## Crystals of space group Imm2: isotopically pure lattice thermal conductivity at 300 K, band gap and volume per atom

For 12 crystals of space group Imm2, isotopically pure lattice thermal conductivity at 300 K, band gap and volume per atom were calculated with PBEsol in the unnamed code, and the table gives the results.

```json
[
  {"crystal": "In5Sb3As2", "lattice thermal conductivity at 300 K, single isotopes (W/(m K))": 9, "band gap (eV)": 0.000, "volume per atom (Å³)": 31.916},
  {"crystal": "Cu2GeTe3", "lattice thermal conductivity at 300 K, single isotopes (W/(m K))": 10, "band gap (eV)": 0.000, "volume per atom (Å³)": 26.178},
  {"crystal": "ZnCd2SeS2", "lattice thermal conductivity at 300 K, single isotopes (W/(m K))": 10, "band gap (eV)": 1.033, "volume per atom (Å³)": 23.810},
  {"crystal": "In3Sb2As", "lattice thermal conductivity at 300 K, single isotopes (W/(m K))": 10, "band gap (eV)": 0.000, "volume per atom (Å³)": 32.371},
  {"crystal": "CuSi2P3", "lattice thermal conductivity at 300 K, single isotopes (W/(m K))": 28, "band gap (eV)": 0.000, "volume per atom (Å³)": 17.678},
  {"crystal": "Al2Ga3As5", "lattice thermal conductivity at 300 K, single isotopes (W/(m K))": 29, "band gap (eV)": 0.968, "volume per atom (Å³)": 22.738},
  {"crystal": "Al2Ga3Sb5", "lattice thermal conductivity at 300 K, single isotopes (W/(m K))": 29, "band gap (eV)": 0.527, "volume per atom (Å³)": 28.794},
  {"crystal": "Al3Sb2P", "lattice thermal conductivity at 300 K, single isotopes (W/(m K))": 30, "band gap (eV)": 0.779, "volume per atom (Å³)": 25.906},
  {"crystal": "AlGaInP3", "lattice thermal conductivity at 300 K, single isotopes (W/(m K))": 31, "band gap (eV)": 1.418, "volume per atom (Å³)": 21.879},
  {"crystal": "SiGe5", "lattice thermal conductivity at 300 K, single isotopes (W/(m K))": 43, "band gap (eV)": 0.302, "volume per atom (Å³)": 22.280},
  {"crystal": "Ga2InP3", "lattice thermal conductivity at 300 K, single isotopes (W/(m K))": 46, "band gap (eV)": 1.206, "volume per atom (Å³)": 21.740},
  {"crystal": "Al2Ga2InN5", "lattice thermal conductivity at 300 K, single isotopes (W/(m K))": 78, "band gap (eV)": 1.485, "volume per atom (Å³)": 11.736}
]
```

In3Sb2As has the largest volume per atom in the table, 32.371 Å³. The smallest belongs to Al2Ga2InN5, with 11.736 Å³. Isotopically pure lattice thermal conductivity at 300 K and volume per atom tend to move in opposite directions in this table. An exception is Al2Ga3Sb5. Its isotopically pure lattice thermal conductivity at 300 K, 29 W/(m K), is higher than that of ZnCd2SeS2, 10 W/(m K), but its volume per atom, 28.794 Å³, is larger than the 23.810 Å³ of ZnCd2SeS2. Whether every crystal here can actually be made is not shown by calculations of this kind. Some exist only on paper.